Band gaps for a set of crystals that contain boron

For 11 crystals that contain boron, band gaps were computed with GPAW at the HSE06@PBE level and are collected below. Crystal structures were relaxed beforehand with PBE. Mean atomic mass is derived from composition, not from the calculations.

<table>
<tr><th>crystal</th><th>mean atomic mass (u)</th><th>band gap (eV)</th></tr>
<tr><td>GaBPN (R3m)</td><td>31</td><td>1.532</td></tr>
<tr><td>AlBPN (P3m1)</td><td>21</td><td>2.120</td></tr>
<tr><td>GaBO3 (R-3c)</td><td>26</td><td>5.579</td></tr>
<tr><td>AlGaInBN4 (Pm)</td><td>35</td><td>2.571</td></tr>
<tr><td>B6As (R-3m)</td><td>20</td><td>3.381</td></tr>
<tr><td>Al2Ga3BN6 (P3m1)</td><td>30</td><td>3.979</td></tr>
<tr><td>Ga2InBN4 (P3m1)</td><td>40</td><td>1.836</td></tr>
<tr><td>Ga4B3P7 (Cm)</td><td>38</td><td>1.394</td></tr>
<tr><td>AlIn3B2N6 (P31m)</td><td>40</td><td>1.817</td></tr>
<tr><td>SrLi8CdB4O12 (P2/m)</td><td>19</td><td>5.281</td></tr>
<tr><td>AlBAs2 (R3m)</td><td>47</td><td>1.185</td></tr>
</table>

We find the smallest band gap for AlBAs2, 1.185 eV, and the largest for GaBO3, 5.579 eV. In general, mean atomic mass falls as band gap rises in this set. An exception is GaBO3, whose band gap of 5.579 eV exceeds that of B6As (3.381 eV), yet whose mean atomic mass (26 u) is higher than that of B6As (20 u). Among the 3 crystals that contain phosphorus, the mean band gap is 1.682 eV. For all others it is 3.204 eV.